# Crystals that contain rhenium: calculated density of states near the Fermi level, degree of spin polarisation near the Fermi level and net spin moment per atom

For 8 crystals that contain rhenium I computed the density of states near the Fermi level, degree of spin polarisation near the Fermi level and net spin moment per atom with PBE. The calculations were carried out in VASP, and the table summarizes the results. The crystal structures were relaxed beforehand with PBEsol.

```json
[
  {"crystal": "Mn3In2Re3C2 (Pmmm)", "DOS within 0.2 eV of the Fermi level (states/eV per atom)": 0.8, "degree of spin polarisation (%)": 4, "net moment per atom (μB)": 0.7},
  {"crystal": "Mn3In2Re3C2 (P4mm)", "DOS within 0.2 eV of the Fermi level (states/eV per atom)": 0.9, "degree of spin polarisation (%)": 5, "net moment per atom (μB)": 0.7},
  {"crystal": "CrReTe6 (P4/m)", "DOS within 0.2 eV of the Fermi level (states/eV per atom)": 0.8, "degree of spin polarisation (%)": 14, "net moment per atom (μB)": 0.2},
  {"crystal": "CsGaRe2O6 (P4/mmm)", "DOS within 0.2 eV of the Fermi level (states/eV per atom)": 0.6, "degree of spin polarisation (%)": 14, "net moment per atom (μB)": 0.0},
  {"crystal": "Mn3In2Re3C2 (P-4m2)", "DOS within 0.2 eV of the Fermi level (states/eV per atom)": 0.8, "degree of spin polarisation (%)": 15, "net moment per atom (μB)": 0.6},
  {"crystal": "CrReSe6 (P4/m)", "DOS within 0.2 eV of the Fermi level (states/eV per atom)": 0.7, "degree of spin polarisation (%)": 19, "net moment per atom (μB)": 0.1},
  {"crystal": "Mn2ReSnC (P4/mmm)", "DOS within 0.2 eV of the Fermi level (states/eV per atom)": 0.6, "degree of spin polarisation (%)": 24, "net moment per atom (μB)": 0.5},
  {"crystal": "SrCaScReO6 (F-43m)", "DOS within 0.2 eV of the Fermi level (states/eV per atom)": 0.4, "degree of spin polarisation (%)": 32, "net moment per atom (μB)": 0.1}
]
```

As a rule, though not without exception, a crystal with a higher density of states near the Fermi level has a lower degree of spin polarisation near the Fermi level here. An exception is Mn3In2Re3C2 (P-4m2): its density of states near the Fermi level of 0.8 states/eV per atom is higher than that of CsGaRe2O6 (0.6 states/eV per atom), but its degree of spin polarisation near the Fermi level is higher, 15 % compared with 14 %.